Using the unnamed code and DD-RSH-CAM, we calculated the minimum direct gaps for 11 crystals that contain magnesium, and the table shows the results. For the geometry, an earlier relaxation with r2SCAN was used. The mean atomic mass is not a calculated result. It follows directly from each crystal's formula.

| crystal | mean atomic mass (u) | minimum direct gap (eV) |
|---|---|---|
| MgGeO3 (Cmcm) | 28.99 | 6.504 |
| SrMg2O3 (Immm) | 30.70 | 6.811 |
| MgZrN2 (P3m1) | 35.89 | 4.527 |
| MgCdO2 (I-42d) | 42.18 | 4.016 |
| MgTi2PbO6 (Pmm2) | 42.32 | 5.497 |
| MgZn3SeS3 (R3m) | 49.45 | 3.870 |
| MgHfO3 (R-3) | 50.16 | 8.423 |
| MgCdS2 (I-42d) | 50.21 | 3.956 |
| MgSiAs2 (I-42d) | 50.56 | 1.860 |
| MgCdSe2 (I-42d) | 73.66 | 3.109 |
| MgCdTe2 (I-42d) | 97.98 | 2.780 |

A higher mean atomic mass mostly comes with a smaller minimum direct gap. Not every crystal fits. MgHfO3 has a mean atomic mass of 50.16 u and MgZrN2 one of 35.89 u, so the mean atomic mass of MgHfO3 is higher. Yet the minimum direct gap of MgHfO3 is larger: 8.423 eV against 4.527 eV.